We ran LDA calculations in VASP for 6 crystals of the WC type. The table shows the resulting elastic constant C44 and lattice parameter c.

```
crystal	C44 (GPa)	c (Å)
WC	327	2.8195
WP	195	3.1809
RhW	149	4.3800
WN	137	2.8662
CoAg	45	4.3920
NiAg	45	4.3035
```

Similar lattice parameter c does not mean similar elastic constant C44. WC has 2.8195 Å and WN has 2.8662 Å. But the elastic constant C44 is 327 GPa for WC and 137 GPa for WN. Compare the lattice parameter c and elastic constant C44 columns. Mostly, where the lattice parameter c is larger, the elastic constant C44 is lower. Not all crystals follow it. WP has a larger lattice parameter c than WN, 3.1809 Å versus 2.8662 Å. Its elastic constant C44, however, is higher: 195 GPa versus 137 GPa.